Below are the electronic permittivity, birefringence, volume per atom and density for 10 crystals of space group P3m1 that contain oxygen. All values were calculated with PBE using VASP 6.6.1.

| crystal | electronic relative permittivity | birefringence, extraordinary less ordinary index | volume per atom (Å³) | density (g/cm³) |
|---|---|---|---|---|
| ZnBeO2 | 3.8 | 0.0533 | 9.62 | 4.59 |
| LuAlO3 | 3.7 | -0.0992 | 12.19 | 6.81 |
| YScO3 | 4.8 | -0.0691 | 12.60 | 4.79 |
| BaSr2Ti2SnO9 | 5.5 | -0.0251 | 13.03 | 5.70 |
| Ba2SrTi3O9 | 5.7 | -0.1230 | 13.12 | 5.48 |
| LaScO3 | 5.0 | -0.0530 | 14.18 | 5.43 |
| BaZr2TiPb2O9 | 6.2 | -0.0906 | 14.20 | 7.22 |
| K3CrAgSeO8 | 3.3 | -0.0500 | 17.04 | 3.37 |
| LiYSO | 4.4 | 0.3198 | 17.90 | 3.34 |
| Ti3CO8 | 3.3 | 0.0300 | 20.19 | 1.94 |

Looking at the birefringence column, the highest value belongs to LiYSO (0.3198) and the lowest to Ba2SrTi3O9 (-0.1230). A higher density mostly goes with a lower birefringence in this table. Compare BaSr2Ti2SnO9 with YScO3. The density of BaSr2Ti2SnO9 is higher (5.70 g/cm³ against 4.79 g/cm³), while its birefringence is higher (-0.0251 against -0.0691). Similar density does not mean similar birefringence. For K3CrAgSeO8 and LiYSO the density is 3.37 g/cm³ and 3.34 g/cm³, the birefringence -0.0500 and 0.3198.